### Films with (100) faces: ionisation energy, band gap and electron affinity

For 14 films with (100) faces, the ionisation energy, band gap and electron affinity were calculated with LDA using VASP 6.6.1, and the results are given below. Before these calculations, all structures had been relaxed with PBEsol.

| crystal | crystal structure | film | ionisation energy (eV) | band gap (eV) | electron affinity (eV) |
|---|---|---|---|---|---|
| SiO2(100) | P4_12_12 | 7.5 Å | 8.314 | 5.4 | 2.888 |
| BaIF(100) | P4/nmm | 13.8 Å | 5.375 | 3.7 | 1.701 |
| ZrO2(100) | P4_2/nmc | 7.2 Å | 6.204 | 3.4 | 2.812 |
| MgTa2O6(100) | P4_2/mnm | 4.7 Å | 8.335 | 3.3 | 5.068 |
| La2AlGaO6(100) | I4/m | 10.8 Å | 6.512 | 3.2 | 3.274 |
| SiGeO4(100) | P-42_1m | 4.3 Å | 8.975 | 3.0 | 5.947 |
| LaNbSi2O8(100) | I-4m2 | 10.3 Å | 7.263 | 2.5 | 4.793 |
| NbAlO4(100) | P2_1 | 14.6 Å | 7.796 | 2.5 | 5.336 |
| Al5As4P(100) | Imm2 | 4.0 Å | 5.891 | 1.9 | 3.964 |
| Pb5Te2Se3(100) | C2/m | 19.1 Å | 4.928 | 0.6 | 4.333 |
| GeSn(100) | Pmma | 8.6 Å, H-capped | 4.559 | 0.6 | 4.005 |
| Pb2SeS(100) | Pmn2_1 | 6.4 Å | 4.717 | 0.5 | 4.243 |
| Al2In3As5(100) | Imm2 | 6.3 Å | 5.358 | 0.4 | 4.924 |
| Sc2GeTe2Se2(100) | Imm2 | 8.4 Å | 4.760 | 0.4 | 4.364 |

Crystals with a larger band gap mostly have a higher ionisation energy as well. BaIF(100) and NbAlO4(100) go against this tendency. The band gap of BaIF(100) is larger (3.7 eV against 2.5 eV), yet its ionisation energy is lower: 5.375 eV against 7.796 eV. ZrO2(100) compared with SiGeO4(100) gives a second exception. Its band gap is larger (3.4 eV against 3.0 eV), and its ionisation energy is nevertheless lower (6.204 eV against 8.975 eV).